Calculations with PBE, carried out in the unnamed plane-wave code, give the lattice parameters a of the 9 crystals of space group Pm-3m that contain carbon listed below. No calculation is needed for the mean atomic mass, which is given by the formula.

| crystal | mean atomic mass (u) | a (Å) |
|---|---|---|
| MgNi3C | 42.5 | 3.819 |
| ZnNi3C | 50.7 | 3.771 |
| Zr4C3N | 51.9 | 4.680 |
| CdNi3C | 60.1 | 3.862 |
| Ni3HgC | 77.7 | 3.880 |
| Ta3NbC4 | 85.5 | 4.479 |
| Pr3AlC | 92.3 | 4.985 |
| Pr3GaC | 100.9 | 4.961 |
| Pr3InC | 109.9 | 5.046 |

Pr3InC has the largest lattice parameter a in the table, 5.046 Å, and ZnNi3C the smallest lattice parameter a, 3.771 Å. A tendency can be seen for the mean atomic mass to be higher in crystals whose lattice parameter a is larger. Compared with Ni3HgC, Zr4C3N has the larger lattice parameter a (4.680 Å against 3.880 Å). Even so, its mean atomic mass is lower: 51.9 u against 77.7 u. Replacing one element by the next one down its group, as in Pr3AlC 4.985 Å, Pr3GaC 4.961 Å, Pr3InC 5.046 Å, does not shift the lattice parameter a in one direction all the way.